### A table of density, mean nearest-neighbour distance and formation energy for crystals that contain fluorine

The density, mean nearest-neighbour distance and formation energy given below for 10 crystals that contain fluorine come from calculations with PBEsol+D3(BJ) in SIESTA 5.4.2.

```
crystal,density (g/cm³),mean nearest-neighbour distance (Å),formation energy (eV/atom)
Cs2InTlF6 (Fm-3m),5.71,2.38,-2.686
CsPbF3 (cubic perovskite),6.03,2.59,-2.656
RbCdF3 (cubic perovskite),5.02,2.37,-2.593
CsTlF3 (Fm-3m),6.24,2.45,-2.401
CdF2 (fluorite),6.44,2.33,-2.252
CdF2 (rutile),5.49,2.21,-2.163
ZnHgF4 (Cmmm),6.82,2.06,-1.942
RbCdCO3F (P-6m2),4.62,1.79,-1.844
GaH3NF3 (Aem2),3.41,1.47,-1.738
AgAuF4 (I4/mcm),7.53,2.05,-1.045
```

- Of all the crystals listed, AgAuF4 has the highest formation energy (-1.045 eV/atom) and Cs2InTlF6 the lowest (-2.686 eV/atom).
- The mean nearest-neighbour distance and the formation energy broadly move in opposite directions: a larger mean nearest-neighbour distance usually comes with a lower formation energy.
- CsPbF3 and Cs2InTlF6 run against this tendency. Although the mean nearest-neighbour distance of CsPbF3 is larger, 2.59 Å as against 2.38 Å, its formation energy (-2.656 eV/atom) is higher than that of Cs2InTlF6 (-2.686 eV/atom).
- A similar mean nearest-neighbour distance, 2.06 Å for ZnHgF4 and 2.05 Å for AgAuF4, does not mean a similar formation energy here: the values are -1.942 eV/atom and -1.045 eV/atom.